**Worked example with crystals that contain nitrogen: volume per atom, elastic constant C13 and elastic constant C12**

In this example, UPET 0.3.1 and PET-OMAD-S were used to calculate the volume per atom, elastic constant C13 and elastic constant C12 for 13 crystals that contain nitrogen, and the results are collected in the table below.

```json
[
  {"crystal": "NaYZnN2", "structure": "I4mm", "volume per atom (Å³)": 14.879, "C13 (GPa)": 44.05, "C12 (GPa)": 43},
  {"crystal": "HfTiN2", "structure": "R3m", "volume per atom (Å³)": 13.079, "C13 (GPa)": 130.99, "C12 (GPa)": 145},
  {"crystal": "Nb6C5N", "structure": "P-31m", "volume per atom (Å³)": 10.851, "C13 (GPa)": 155.70, "C12 (GPa)": 181},
  {"crystal": "ZrTaW2N4", "structure": "R-3m", "volume per atom (Å³)": 10.485, "C13 (GPa)": 271.56, "C12 (GPa)": 293},
  {"crystal": "GaInSb2N4", "structure": "R3m", "volume per atom (Å³)": 15.321, "C13 (GPa)": 93.95, "C12 (GPa)": 126},
  {"crystal": "Ge3N4", "structure": "P31c", "volume per atom (Å³)": 12.444, "C13 (GPa)": 101.39, "C12 (GPa)": 116},
  {"crystal": "Hf3Ge3N8", "structure": "R3", "volume per atom (Å³)": 13.204, "C13 (GPa)": 121.65, "C12 (GPa)": 105},
  {"crystal": "Ti2WN3", "structure": "I4/mmm", "volume per atom (Å³)": 9.525, "C13 (GPa)": 136.03, "C12 (GPa)": 300},
  {"crystal": "YSc3In3N7", "structure": "R3m", "volume per atom (Å³)": 12.187, "C13 (GPa)": 95.20, "C12 (GPa)": 110},
  {"crystal": "InBN2", "structure": "R3m", "volume per atom (Å³)": 10.463, "C13 (GPa)": 110.46, "C12 (GPa)": 268},
  {"crystal": "CsN3", "structure": "P4/mmm", "volume per atom (Å³)": 21.878, "C13 (GPa)": 12.05, "C12 (GPa)": 10},
  {"crystal": "YGaIn2N4", "structure": "I4/mmm", "volume per atom (Å³)": 12.376, "C13 (GPa)": 127.58, "C12 (GPa)": 91},
  {"crystal": "Ti2N", "structure": "R-3m", "volume per atom (Å³)": 12.123, "C13 (GPa)": 81.70, "C12 (GPa)": 92}
]
```

One trend stands out: when the elastic constant C13 is higher, the elastic constant C12 is in most cases higher too. Looking closely, YGaIn2N4 and GaInSb2N4 do not fit the pattern. The elastic constant C13 is 127.58 GPa for YGaIn2N4 and 93.95 GPa for GaInSb2N4, while the elastic constant C12 is 91 GPa for YGaIn2N4 and 126 GPa for GaInSb2N4, so the elastic constant C12 of YGaIn2N4 is lower.